**Crystals that contain oxygen and their elastic constant C13, minimum direct gap and mean nearest-neighbour distance**

The table lists the elastic constant C13, minimum direct gap and mean nearest-neighbour distance of 8 crystals that contain oxygen. We calculate all values with HISS in the unnamed code.

```
crystal    structure  C13 (GPa)  minimum direct gap (eV)  mean nearest-neighbour distance (Å)
Ca6SiGeO2     P4/mmm         27                      0.7                                2.544
Cd2SeO         P-4m2         68                      1.4                                2.370
LaCuO2      P6_3/mmc         77                      4.5                                1.963
Zn2SeO         P-4m2         83                      2.1                                2.170
HfZn2SiO6         R3        153                      6.6                                1.850
Zn2SiSnO6         R3        155                      5.5                                1.849
SiGeSn2O8      I-4m2        169                      5.2                                1.736
Ti2SiGeO8      I-4m2        198                      5.3                                1.712
```

- Most crystals follow one pattern here: the higher the elastic constant C13, the smaller the mean nearest-neighbour distance.
- The trend breaks for Zn2SeO and LaCuO2. Although the elastic constant C13 of Zn2SeO is higher (83 GPa, compared with 77 GPa for LaCuO2), the mean nearest-neighbour distance of Zn2SeO is larger (2.170 Å, compared with 1.963 Å).
- Ti2SiGeO8 has the highest elastic constant C13 in the table (198 GPa), and Ca6SiGeO2 has the lowest elastic constant C13 (27 GPa).
- For the elastic constant C13, we find a mean of 140 GPa among the 5 crystals that contain silicon and a mean of 76 GPa among the others.